**Calculated band gaps of crystals that contain yttrium**

For 8 crystals that contain yttrium, the table gives the band gaps as calculated with r2SCAN in Quantum ESPRESSO 7.5. The calculations start from structures relaxed earlier with PBE. No calculation is needed for the mean atomic mass, which follows from the formula.

```
crystal   structure  band gap (eV)  mean atomic mass (u)
LaYTi2O6      P-3m1            0.0                 41.95
YVCoAu         Amm2            0.0                 98.94
YN        rock salt            0.6                 51.46
Y2ZnO4          R3m            2.7                 43.88
Y2ScAlO6     P4/mmm            2.9                 34.57
YScO3          P3m1            4.2                 36.37
LaYSc2O6        R32            4.6                 41.37
YScAl2O6        R32            4.6                 28.38
```

On the whole, the mean atomic mass falls as the band gap rises, though not in every case. The tendency does not hold for LaYSc2O6 and Y2ScAlO6: the band gap of LaYSc2O6 is larger (4.6 eV against 2.9 eV), but its mean atomic mass, 41.37 u, is higher than that of Y2ScAlO6, 34.57 u. The 4 crystals that contain scandium have a mean band gap of 4.1 eV, the others one of 0.8 eV.